# Net spin moments per atom in crystals that contain cobalt

This table covers 10 crystals that contain cobalt. Its columns give the net spin moments per atom. The numbers come from PBE calculations run in GPAW. The crystal structures were relaxed before these calculations. This was done with another method, PBEsol. The average atomic mass is given for reference. It follows from the formula of each crystal.

```
crystal            net moment per atom (μB)  mean atomic mass (u)
FeCoPt2 (Heusler)                      1.40                   126
Co2Ir (I4/mcm)                         1.18                   103
CoPd4PtGe3 (Pm)                        0.14                   100
MnCoSn2 (P2/m)                         0.68                    88
Co2Ni4PdPt (Pmmm)                      0.89                    82
FeCo3Ni3Pt (C2/m)                      1.25                    75
MnFeCo3Ni3 (P4mm)                      1.32                    58
Fe7Co (Im-3m)                          2.19                    56
CdCoO3 (P4/mmm)                        0.47                    44
Mn3CoB4 (Pm)                           0.69                    33
```

Which crystal has the largest net spin moment per atom? The answer is Fe7Co, with 2.19 μB. The smallest net spin moment per atom is found for CoPd4PtGe3, with 0.14 μB. Does the net spin moment per atom depend on the mean atomic mass here? The table gives no clear sign of it. Let us compare averages. The 4 crystals that contain iron have a mean net spin moment per atom of 1.54 μB. The rest have a mean net spin moment per atom of 0.68 μB.